Using the unnamed code at the PBEsol level, we have calculated the work function, mean nearest-neighbour distance and density of states near the Fermi level of 8 films that contain tellurium. The results are collected in the table below.

| crystal | crystal structure | film | work function (eV) | mean nearest-neighbour distance (Å) | DOS within 0.2 eV of the Fermi level (states/eV per atom) |
|---|---|---|---|---|---|
| Cu2GeTe3(010) | – | 13 Å, Te at the surface | 4.597 | 2.509 | 0.2 |
| InPb4Te5(110) | I4/mmm | 6.4 Å | 4.329 | 2.994 | 0.2 |
| Hf5Si2Ge3Te5(100) | – | 10 Å, Si at the surface | 4.428 | 2.778 | 0.3 |
| Nb2Te3(100) | C2/m | 6.2 Å | 4.570 | 2.761 | 0.5 |
| Y5In10Au3Te12(001) | – | 9 Å, In at the surface | 4.114 | 2.903 | 0.4 |
| PtTeSe(10-10) | P-3m1 | 6.8 Å | 4.982 | 2.556 | 0.2 |
| TlCu2Te2(100) | I4/mmm | 5.9 Å | 4.832 | 2.669 | 0.4 |
| In5TlTe3(110) | – | 12 Å, Tl at the surface | 4.139 | 2.954 | 0.4 |

PtTeSe(10-10) shows the largest work function of the set (4.982 eV). At the other end lies Y5In10Au3Te12(001), with 4.114 eV. A larger work function is, for the most part, accompanied by a smaller mean nearest-neighbour distance.

One exception is InPb4Te5(110) relative to Y5In10Au3Te12(001). The work function is 4.329 eV for InPb4Te5(110) and 4.114 eV for Y5In10Au3Te12(001), but the mean nearest-neighbour distance of InPb4Te5(110), 2.994 Å, is larger than the 2.903 Å of Y5In10Au3Te12(001). The 3 crystals that contain indium have a mean work function of 4.194 eV, compared with 4.682 eV for the remainder.